### Reading a table of crystals that contain carbon: densities of states near the Fermi level

Consider the following 10 crystals that contain carbon. Their densities of states near the Fermi level were calculated using Quantum ESPRESSO at the PBEsol level, and the results are given in the table. It should be borne in mind that the atomic positions and cell shapes come from a prior relaxation with PBE. We should add that the mean atomic mass comes from the formula of each crystal rather than from the calculations. It should be borne in mind that such calculations cannot tell us whether every one of these crystals can be made. Some exist only on paper.

\begin{tabular}{lrr}
\hline
crystal & mean atomic mass (u) & DOS within 0.2 eV of the Fermi level (states/eV per atom) \\
\hline
Si3Ge4C (P3m1) & 48.35 & 0.074 \\
Hf4C3N (Pm-3m) & 95.50 & 0.179 \\
Hf2CN (Pmmn) & 95.75 & 0.181 \\
Si4SnPbC4 (P3m1) & 48.63 & 0.183 \\
Hf5C2N3 (R-3m) & 95.85 & 0.225 \\
Zr2NbCN2 (P3m1) & 52.56 & 0.331 \\
TiWCN (P3m1) & 64.43 & 0.343 \\
Hf4P3C (Pmmm) & 102.36 & 0.371 \\
TiNb2CN2 (I4mm) & 45.62 & 0.411 \\
MgNi3C (Pm-3m) & 42.48 & 0.885 \\
\hline
\end{tabular}

The density of states near the Fermi level is highest for MgNi3C (0.885 states/eV per atom) and lowest for Si3Ge4C (0.074 states/eV per atom). No clear tendency links the mean atomic masses to the densities of states near the Fermi level of these crystals.